Using GPAW, we computed the minimum direct gap, electron affinity and ionisation energy of 13 films that contain gallium at the HSE06@PBE level. The results are listed in the table. Structural relaxation had been carried out separately with PBE before the properties were computed.

| crystal | crystal structure | film | minimum direct gap (eV) | electron affinity (eV) | ionisation energy (eV) |
|---|---|---|---|---|---|
| Ga3InN4(010) | Cm | 6.6 Å | 2.207 | 4.234 | 6.387 |
| Al2GaAs2P(010) | Cm | 6.0 Å | 1.338 | 4.764 | 5.791 |
| Ga2InAsP2(100) | Imm2 | 4.0 Å | 2.524 | 3.337 | 5.811 |
| AlGaS3(001) | C2/m | 20.6 Å | 2.470 | 4.888 | 7.198 |
| AlGaTeO6(100) | P-42_1m | 6.9 Å | 2.805 | 6.342 | 9.100 |
| AlGaInAs3(010) | Imm2 | 10.4 Å | 1.553 | 3.901 | 5.323 |
| Ga3AlAs4(010) | Cm | 8.2 Å | 1.875 | 3.726 | 5.438 |
| GaAlAs2(11-20) | R3m | 4.1 Å | 2.536 | 3.410 | 5.835 |
| AlGa2Sb2As(010) | – | 9 Å, As at the surface | 1.355 | 3.659 | 4.969 |
| Al5GaAs4P2(010) | Cm | 6.0 Å | 1.007 | 4.740 | 5.715 |
| Al4GaAs5(100) | Imm2 | 4.1 Å | 2.555 | 3.423 | 5.988 |
| Al4GaAsP4(010) | Cm | 7.9 Å | 2.278 | 3.975 | 6.060 |
| Ga4InP5(100) | Imm2 | 5.9 Å | 1.403 | 4.619 | 5.810 |

The minimum direct gap and the ionisation energy are positively correlated: where the minimum direct gap is larger, the ionisation energy is usually higher too. For Ga2InAsP2(100) and Ga3InN4(010) the trend is reversed: Ga2InAsP2(100) has the larger minimum direct gap of the two (2.524 eV against 2.207 eV), while its ionisation energy is lower (5.811 eV against 6.387 eV). The mean ionisation energy is 5.659 eV among the 9 crystals that contain arsenic and 7.124 eV among the remaining ones. Values of the ionisation energy span the interval between 4.969 eV, found for AlGa2Sb2As(010), and 9.100 eV, found for AlGaTeO6(100).